# Crystals of space group R3m: density of states near the Fermi level and Fermi velocity

For 6 crystals of space group R3m, the density of states near the Fermi level and Fermi velocity were calculated with PW91 in FLEUR MaX-R8.1, and the results are collected in the table. Structural relaxation was done beforehand with PBE, a different method from that of the calculations themselves. The column for mean atomic mass is derived from the formula rather than from the calculations.

| crystal | mean atomic mass (u) | DOS within 0.2 eV of the Fermi level (states/eV per atom) | mean Fermi velocity (×10⁵ m/s) |
|---|---|---|---|
| NbVBC | 41.67 | 0.49 | 3.597 |
| In2Au | 142.20 | 0.44 | 10.557 |
| NbMoCN | 53.72 | 0.39 | 5.206 |
| In2Pd | 112.02 | 0.42 | 7.519 |
| TaNbSiC | 78.49 | 0.68 | 4.907 |
| ZrTaSiC | 78.07 | 0.64 | 4.013 |

Crystals with a higher mean atomic mass tend to have a higher Fermi velocity as well. The trend does not hold everywhere. Compared with NbMoCN, TaNbSiC has a higher mean atomic mass (78.49 u against 53.72 u), but its Fermi velocity is lower (4.907 ×10⁵ m/s against 5.206 ×10⁵ m/s). Taking the 3 crystals that contain niobium as a group, their mean Fermi velocity is 4.570 ×10⁵ m/s. The remaining crystals average 7.363 ×10⁵ m/s. Among these crystals, the Fermi velocity is highest for In2Au and lowest for NbVBC, at 10.557 ×10⁵ m/s and 3.597 ×10⁵ m/s respectively.